For 19 films that contain aluminium, we calculated the density of states near the Fermi level and work function with PBEsol, using CP2K 2026.2, and collect the results here. Geometries were relaxed with r2SCAN before the runs reported here.

| crystal | crystal structure | film | DOS within 0.2 eV of the Fermi level (states/eV per atom) | work function (eV) |
|---|---|---|---|---|
| NbAlN2(11-20) | R-3m | 5.8 Å | 0.41 | 3.90 |
| Al3NiPt(11-20) | P3m1 | 8.2 Å | 0.37 | 4.74 |
| Al3NiPtRh(110) | P4mm | 6.2 Å | 0.48 | 5.04 |
| Al4CoIr2(0001) | R-3m | 13.3 Å | 0.52 | 4.58 |
| V3Al2WC2(11-20) | P3m1 | 5.8 Å | 0.74 | 4.05 |
| Al3Ir(11-20) | R-3m | 7.2 Å | 0.53 | 4.35 |
| Al2Cu(101) | I4/mcm | 9.4 Å | 0.40 | 4.59 |
| Hf2Al3(100) | Fdd2 | 7.1 Å | 0.78 | 4.05 |
| Lu2AlGaB8(010) | Amm2 | 9.2 Å | 0.34 | 4.23 |
| Ti2AlCu(001) | P2_1/m | 22.5 Å | 1.07 | 4.23 |
| Ta2AlC(11-20) | P6_3/mmc | 7.7 Å | 0.67 | 3.98 |
| TiAlCu2(110) | Heusler | 4.2 Å | 0.88 | 4.44 |
| TiAl2CoNi2(010) | Amm2 | 4.0 Å | 0.76 | 4.50 |
| Ti4Al5Ag(110) | P4/mmm | 4.0 Å | 1.46 | 4.03 |
| TiAlCoCu(110) | Pmm2 | 6.5 Å | 0.94 | 4.49 |
| SrAlGe(11-20) | P-6m2 | 8.6 Å | 0.50 | 3.72 |
| Hf2AlN(11-20) | P6_3/mmc | 7.9 Å | 0.56 | 3.35 |
| Sr2AlO4(001) | I4/mmm | 12.4 Å | 1.07 | 4.11 |
| TiTaAl3Co(010) | Amm2 | 7.3 Å | 0.69 | 4.33 |

For these crystals, knowing the density of states near the Fermi level says little about the work function. Of all entries, Ti4Al5Ag(110) has the highest density of states near the Fermi level, at 1.46 states/eV per atom, and Lu2AlGaB8(010) the lowest, at 0.34 states/eV per atom.